This entry lists 10 crystals of space group Pmm2 together with their Young's modulus, minimum optical phonon frequency and mean nearest-neighbour distance, which I obtained from PET-MAD-S 1.6 calculations in UPET 0.3.1. The column with mean atomic mass is taken from the formula, not from any calculation.

```
crystal     Young's modulus (GPa)  mean atomic mass (u)  min. optical phonon at Γ (cm⁻¹)  mean nearest-neighbour distance (Å)
VPtIrRe                    341.37                156.11                               93                                2.681
GaAg6Sn                     62.32                104.46                               60                                2.886
Zn2PdRu                    156.42                 84.56                               72                                2.616
Zn3Pt3Sn2                   71.31                127.35                               33                                2.637
Ta3Nb3Al2                  158.21                109.44                               83                                2.639
InSbAsP                     53.67                 85.62                               70                                2.641
TaW3Si3Ge                  164.74                111.17                               54                                2.613
NbW3C2N2                   456.07                 87.06                              142                                2.182
GaIn3Sb3As                  61.43                106.80                               40                                2.714
ZrWS2                      183.98                 84.80                               96                                2.516
```

The minimum optical phonon frequency ranges from 33 cm⁻¹ for Zn3Pt3Sn2 to 142 cm⁻¹ for NbW3C2N2. Where the minimum optical phonon frequency is higher, the Young's modulus tends to be higher too, with some exceptions.

InSbAsP does not fit this: its minimum optical phonon frequency is higher than that of Zn3Pt3Sn2 (70 cm⁻¹ against 33 cm⁻¹), yet its Young's modulus is lower (53.67 GPa against 71.31 GPa). The 3 crystals that contain tungsten have a mean minimum optical phonon frequency of 97 cm⁻¹, the others one of 64 cm⁻¹.